Here we have 9 films that contain silver, and for each one the surface energy and mean nearest-neighbour distance were calculated with PET-OMAD-S, using UPET.

```
crystal         crystal structure    film  surface energy (J/m²)  mean nearest-neighbour distance (Å)
AlAg8(100)                 I4/mmm   8.5 Å                  1.227                                2.761
Hf4InAg(100)                 C2/m   5.8 Å                  2.510                                2.972
MgAg(10-10)                  R-3m   3.5 Å                  0.899                                2.755
AgGaS2(110)                 I-42d   8.0 Å                  0.407                                2.292
AgAu3(111)             Cu3Au type   7.0 Å                  0.992                                2.870
CuAgSn(001)                I4/mmm  13.3 Å                  0.723                                2.683
CdAg(110)               CsCl type  11.7 Å                  0.865                                2.858
InAg2Au(11-20)               P3m1   4.5 Å                  0.869                                2.735
MgAg3(100)                 I4/mmm   4.1 Å                  1.122                                2.818
```

Looking across the table, a larger mean nearest-neighbour distance tends to come with a higher surface energy. An exception is AgAu3(111): its mean nearest-neighbour distance is larger than that of AlAg8(100) (2.870 Å against 2.761 Å), yet its surface energy is lower (0.992 J/m² against 1.227 J/m²). Hf4InAg(100) comes out with the largest mean nearest-neighbour distance in the table, 2.972 Å, while AgGaS2(110) has the smallest, 2.292 Å.